**Worked example with crystals of space group Cmm2 and their maximum zone-centre phonon frequency without LO shift and density**

For this exercise we took 17 crystals of space group Cmm2 and calculated their maximum zone-centre phonon frequency without LO shift and density with PET-OMat-S, using UPET 0.3.1. The results are in the table.

| crystal | max. phonon at Γ, no LO shift (cm⁻¹) | density (g/cm³) |
|---|---|---|
| TaNbW2 | 202.5 | 15.55 |
| Co5Ir3 | 230.0 | 14.66 |
| Ni5Ir3 | 255.2 | 14.65 |
| TaNbWMo3 | 236.2 | 12.44 |
| Fe8Co5Pd3 | 281.7 | 8.82 |
| ZrFe3Mo3Sn6 | 259.8 | 8.74 |
| ZrFe3Mo3Ge6 | 314.3 | 8.09 |
| Nb2IrWO8 | 719.8 | 7.95 |
| TiIrRu2O8 | 706.1 | 7.31 |
| Zn2Hg3Pb3Se8 | 177.5 | 6.40 |
| ZrFe3Mo3Si6 | 452.3 | 6.37 |
| Ta2MoO8 | 915.2 | 6.25 |
| Al5Co3Cu4 | 401.2 | 5.93 |
| HfTi2NbO8 | 730.1 | 5.89 |
| Ti2VGeO8 | 767.4 | 4.63 |
| ZrTi2VO8 | 763.5 | 4.52 |
| Mg3Zn3Cd2S8 | 370.2 | 3.43 |

The maximum zone-centre phonon frequency without LO shift was highest for Ta2MoO8 at 915.2 cm⁻¹ and lowest for Zn2Hg3Pb3Se8 at 177.5 cm⁻¹. The density and the maximum zone-centre phonon frequency without LO shift tended to move in opposite directions. Crystals whose density was higher mostly had a maximum zone-centre phonon frequency without LO shift that was lower.

Not all crystals followed this. Compared with Zn2Hg3Pb3Se8, Fe8Co5Pd3 had a higher density, 8.82 g/cm³ against 6.40 g/cm³, and still a higher maximum zone-centre phonon frequency without LO shift, 281.7 cm⁻¹ against 177.5 cm⁻¹. Likewise, Ta2MoO8 had a higher density than Mg3Zn3Cd2S8 (6.25 g/cm³ versus 3.43 g/cm³). Its maximum zone-centre phonon frequency without LO shift, however, was higher: we obtained 915.2 cm⁻¹ for Ta2MoO8 and 370.2 cm⁻¹ for Mg3Zn3Cd2S8. With a density of 6.37 g/cm³, ZrFe3Mo3Si6 was almost level with Ta2MoO8 at 6.25 g/cm³. The maximum zone-centre phonon frequency without LO shift, however, was 452.3 cm⁻¹ for ZrFe3Mo3Si6 and 915.2 cm⁻¹ for Ta2MoO8. The maximum zone-centre phonon frequency without LO shift decreased steadily along the series ZrFe3Mo3Si6 452.3 cm⁻¹, ZrFe3Mo3Ge6 314.3 cm⁻¹, ZrFe3Mo3Sn6 259.8 cm⁻¹, where one element went down its group of the periodic table.